# Films that contain oxygen: minimum direct gap, electron affinity and ionisation energy

The table holds 8 films that contain oxygen with their minimum direct gap, electron affinity and ionisation energy, all calculated with PBE using CP2K. I used structures relaxed beforehand with PBEsol.

```
crystal	crystal structure	film	minimum direct gap (eV)	electron affinity (eV)	ionisation energy (eV)
ScTaO4(100)	Cmmm	10.0 Å	0.378	6.1	6.28
ZrHfO4(010)	Pc	15.7 Å	3.798	3.6	7.44
ScGaO3(100)	C2/m	12.5 Å	3.585	2.9	6.52
LaY3O6(010)	Cm	3.7 Å	2.904	1.8	4.59
Mg3Zn2HgO6(100)	C2	9.8 Å	1.410	4.6	5.94
ZrO2(110)	I4_1/amd	5.7 Å	3.981	2.8	6.78
ScGa2InO6(10-10)	P-3m1	8.6 Å	1.921	4.5	6.35
Ti2GeSnO8(010)	Immm	9.8 Å	0.898	6.5	7.44
```

On the whole the minimum direct gap falls as the electron affinity rises, with some exceptions. ZrHfO4(010) and LaY3O6(010) do not fit the trend: electron affinity 3.6 eV against 1.8 eV, yet minimum direct gap 3.798 eV against 2.904 eV, so the minimum direct gap of ZrHfO4(010) is larger.